We worked through 7 crystals of space group P31m in SevenNet 0.13.0, computing the Young's modulus and Debye temperature of each with SevenNet-l3i5, and the results went into the table below. Calculations of this sort did not show which of these crystals can be made, and some of them have only ever existed on paper.

| crystal | Young's modulus (GPa) | elastic Debye temperature (K) |
|---|---|---|
| Si5SnC6 | 297 | 796.3 |
| TaNb2Si9C12 | 233 | 650.0 |
| AlGa3In2N6 | 196 | 508.2 |
| B6Sb3AsP2 | 191 | 508.7 |
| MgZn5O6 | 109 | 410.2 |
| In6AsN5 | 98 | 304.4 |
| Mg2ZnCd3Te6 | 33 | 162.5 |

The highest Debye temperature in the table belonged to Si5SnC6 (796.3 K), and the lowest Debye temperature belonged to Mg2ZnCd3Te6 (162.5 K). As a tendency rather than a strict rule, the crystals with the higher Young's moduli also had the higher Debye temperatures. AlGa3In2N6 and B6Sb3AsP2 were among the cases that broke the trend. With 196 GPa, AlGa3In2N6 had a Young's modulus that was higher than the 191 GPa of B6Sb3AsP2, and still its Debye temperature of 508.2 K was lower than the 508.7 K of B6Sb3AsP2.